**A table of mean nearest-neighbour distance, heat capacity at 300 K and transverse speed of sound for crystals that contain lutetium**

This table shows the mean nearest-neighbour distance, heat capacity at 300 K and transverse speed of sound of 12 crystals that contain lutetium. None of the values is measured: all were calculated in UPET 0.3.1 with PET-OMAD-S.

| crystal | mean nearest-neighbour distance (Å) | isobaric heat capacity at 300 K (J/(K·mol of atoms)) | transverse speed of sound (km/s) |
|---|---|---|---|
| LuMg (CsCl type) | 3.17 | 24 | 1.871 |
| LuPd (CsCl type) | 2.94 | 25 | 1.702 |
| LuPd3 (Cu3Au type) | 2.84 | 25 | 2.398 |
| KLuS2 (R-3m) | 2.80 | 24 | 2.004 |
| Lu3PbC (Pm-3m) | 2.56 | 23 | 2.272 |
| Lu3InC (Pm-3m) | 2.56 | 23 | 2.525 |
| LuH2 (fluorite) | 2.15 | 10 | 3.205 |
| LuY2B6 (R-3m) | 2.12 | 18 | 4.651 |
| LuBSe3 (R-3c) | 2.11 | 22 | 1.918 |
| Lu2YB6 (R-3m) | 2.10 | 18 | 4.263 |
| LuAsO4 (I4_1/amd) | 1.82 | 19 | 2.882 |
| LuYP2O8 (I-4m2) | 1.67 | 17 | 3.648 |

The transverse speed of sound ranges from 1.702 km/s for LuPd to 4.651 km/s for LuY2B6. The transverse speed of sound and the heat capacity at 300 K tend to move in opposite directions: where the transverse speed of sound is higher, the heat capacity at 300 K is mostly lower.

The tendency is not without exceptions. Compare LuPd3 with LuBSe3: the transverse speed of sound of LuPd3, 2.398 km/s, is higher than the 1.918 km/s of LuBSe3, and yet the heat capacity at 300 K of LuPd3, 25 J/(K·mol of atoms), is higher than that of LuBSe3, 22 J/(K·mol of atoms). On average, the transverse speed of sound is 4.187 km/s for the 3 crystals that contain yttrium and 2.309 km/s for the rest.